Calculated values of density, band gap and mean nearest-neighbour distance are tabulated for 10 crystals of space group Cm that contain selenium. The method is PBEsol and the program GPAW.

```
crystal,density (g/cm³),band gap (eV),mean nearest-neighbour distance (Å)
CdSnTeSe,6.864,0.00,2.88
ZnCdSe2,5.560,0.76,2.49
Li2Ga2SeS3,3.306,0.00,2.29
Ge8TeSe2S5,4.982,0.23,2.53
GaCuTeSe,6.886,0.00,2.56
PtGe4Te3Se2,7.530,0.00,2.75
MgZn2CdSeS3,4.154,1.64,2.38
TiTa2PbSe8,6.515,0.00,2.46
ZnCd3Se3S,5.441,0.57,2.50
GaCuHg2Se3S,6.863,0.00,2.41
```

The extremes of mean nearest-neighbour distance are CdSnTeSe with 2.88 Å and Li2Ga2SeS3 with 2.29 Å. The density and the mean nearest-neighbour distance tend to rise together. The tendency does not hold for GaCuHg2Se3S and Ge8TeSe2S5. Although GaCuHg2Se3S has the higher density of the two (6.863 g/cm³, 4.982 g/cm³), its mean nearest-neighbour distance of 2.41 Å is smaller than the 2.53 Å of Ge8TeSe2S5. The tendency also fails for TiTa2PbSe8 and ZnCd3Se3S. Although TiTa2PbSe8 has the higher density of the two (6.515 g/cm³, against 5.441 g/cm³ for ZnCd3Se3S), its mean nearest-neighbour distance is smaller: 2.46 Å as opposed to 2.50 Å. Calculations of this kind do not show whether all of these crystals can be made, and some exist only on paper.